For 18 crystals of space group I-42d that contain nitrogen, the density, band gap and mean nearest-neighbour distance were calculated with PBEsol, using Quantum ESPRESSO 7.5, and are summarised in the table. The mean atomic mass follows directly from the formula of each crystal and is not a calculated result.

```json
[
  {"crystal": "CuSbN2", "mean atomic mass (u)": 53, "density (g/cm³)": 6.7, "band gap (eV)": 0.0, "mean nearest-neighbour distance (Å)": 2.042},
  {"crystal": "GeSn2N4", "mean atomic mass (u)": 52, "density (g/cm³)": 6.8, "band gap (eV)": 0.7, "mean nearest-neighbour distance (Å)": 1.926},
  {"crystal": "CdGeN2", "mean atomic mass (u)": 53, "density (g/cm³)": 6.8, "band gap (eV)": 0.8, "mean nearest-neighbour distance (Å)": 1.964},
  {"crystal": "ZnGeN2", "mean atomic mass (u)": 42, "density (g/cm³)": 6.1, "band gap (eV)": 1.6, "mean nearest-neighbour distance (Å)": 1.907},
  {"crystal": "TiZnN2", "mean atomic mass (u)": 35, "density (g/cm³)": 5.0, "band gap (eV)": 1.6, "mean nearest-neighbour distance (Å)": 1.944},
  {"crystal": "TiCdN2", "mean atomic mass (u)": 47, "density (g/cm³)": 5.7, "band gap (eV)": 1.8, "mean nearest-neighbour distance (Å)": 2.001},
  {"crystal": "AgPN2", "mean atomic mass (u)": 42, "density (g/cm³)": 6.4, "band gap (eV)": 2.0, "mean nearest-neighbour distance (Å)": 1.824},
  {"crystal": "B2PN", "mean atomic mass (u)": 17, "density (g/cm³)": 3.3, "band gap (eV)": 2.2, "mean nearest-neighbour distance (Å)": 1.705},
  {"crystal": "MgTiN2", "mean atomic mass (u)": 25, "density (g/cm³)": 3.4, "band gap (eV)": 2.2, "mean nearest-neighbour distance (Å)": 1.963},
  {"crystal": "YGaN2", "mean atomic mass (u)": 47, "density (g/cm³)": 6.0, "band gap (eV)": 2.4, "mean nearest-neighbour distance (Å)": 2.045},
  {"crystal": "CdCN2", "mean atomic mass (u)": 38, "density (g/cm³)": 3.8, "band gap (eV)": 2.6, "mean nearest-neighbour distance (Å)": 1.470},
  {"crystal": "Ge2SiN4", "mean atomic mass (u)": 33, "density (g/cm³)": 5.1, "band gap (eV)": 2.6, "mean nearest-neighbour distance (Å)": 1.774},
  {"crystal": "CaTiN2", "mean atomic mass (u)": 29, "density (g/cm³)": 3.4, "band gap (eV)": 2.6, "mean nearest-neighbour distance (Å)": 2.034},
  {"crystal": "CaGeN2", "mean atomic mass (u)": 35, "density (g/cm³)": 4.5, "band gap (eV)": 2.8, "mean nearest-neighbour distance (Å)": 2.003},
  {"crystal": "BeGeN2", "mean atomic mass (u)": 27, "density (g/cm³)": 5.0, "band gap (eV)": 3.1, "mean nearest-neighbour distance (Å)": 1.792},
  {"crystal": "MgSiN2", "mean atomic mass (u)": 20, "density (g/cm³)": 3.1, "band gap (eV)": 3.4, "mean nearest-neighbour distance (Å)": 1.840},
  {"crystal": "ZnCN2", "mean atomic mass (u)": 26, "density (g/cm³)": 3.4, "band gap (eV)": 3.5, "mean nearest-neighbour distance (Å)": 1.415},
  {"crystal": "NaPN2", "mean atomic mass (u)": 20, "density (g/cm³)": 3.1, "band gap (eV)": 4.6, "mean nearest-neighbour distance (Å)": 1.835}
]
```

On the whole, the density is higher where the mean atomic mass is higher, although the tendency is not strict. An exception is seen for CdCN2 and Ge2SiN4: CdCN2 has the higher mean atomic mass of the two (38 u against 33 u), yet its density is lower (3.8 g/cm³ against 5.1 g/cm³). Despite the heavier atoms of CdCN2, its density is lower than that of Ge2SiN4. The volume per atom is larger (16.710 Å³ against 10.716 Å³), and since density is mass over volume per atom, this accounts for the difference. If the table is divided, the 6 crystals that contain germanium give a mean density of 5.7 g/cm³, and the others give 4.4 g/cm³.